Below are maximum shift of a host atom, gap between filled and empty levels and defect formation energy of 16 sulfur interstitials, all computed with rev-vdW-DF2 in VASP.

```
crystal,crystal structure,defect,max. shift of a host atom (Å),gap between filled and empty levels (eV),defect formation energy (eV)
Al4Se3S,Cm,"S interstitial, cell of 33 atoms",2.95,1.284,-1.1
Mo2Te3S,P3m1,"S interstitial, cell of 25 atoms",1.57,0.000,1.6
Mo4Se5S3,P3m1,"S interstitial, cell of 37 atoms",1.55,0.038,1.2
MoSeS,P-6m2,"S interstitial, cell of 25 atoms",1.53,0.367,2.2
W4Se7S,P3m1,"S interstitial, cell of 37 atoms",1.50,0.520,1.3
Mo2Se3S,P3m1,"S interstitial, cell of 25 atoms",1.49,0.399,2.1
WSeS,P3m1,"S interstitial, cell of 37 atoms",1.48,0.546,1.2
Mo2TeS3,P3m1,"S interstitial, cell of 25 atoms",1.30,0.000,1.3
HfSeS,P3m1,"S interstitial, cell of 46 atoms",1.07,0.222,1.0
TiS2,CdI2 type,"S interstitial, +1% biaxial strain in the (0001) plane, cell of 28 atoms",1.03,0.124,3.9
WMoS4,P-6m2,"S interstitial, cell of 25 atoms",1.01,0.492,2.7
MoS2,P6_3/mmc,"S interstitial, cell of 25 atoms",0.98,0.579,2.6
Sb4Se3S3,Pm,"S interstitial, cell of 41 atoms",0.98,0.889,0.7
BiSI,Pnma,"S interstitial, cell of 25 atoms",0.74,1.080,1.2
CdPbSeS,R3m,"S interstitial, cell of 29 atoms",0.72,0.718,1.0
WMoTe3S,P3m1,"S interstitial, cell of 25 atoms",0.32,0.000,2.5
```

The maximum shift of a host atom is largest for the S interstitial in Al4Se3S, at 2.95 Å, and smallest for the S interstitial in WMoTe3S, at 0.32 Å. The gap between filled and empty levels does not follow the maximum shift of a host atom in any clear way. Defect energies are for neutral defects, with atoms exchanged with the pure elements.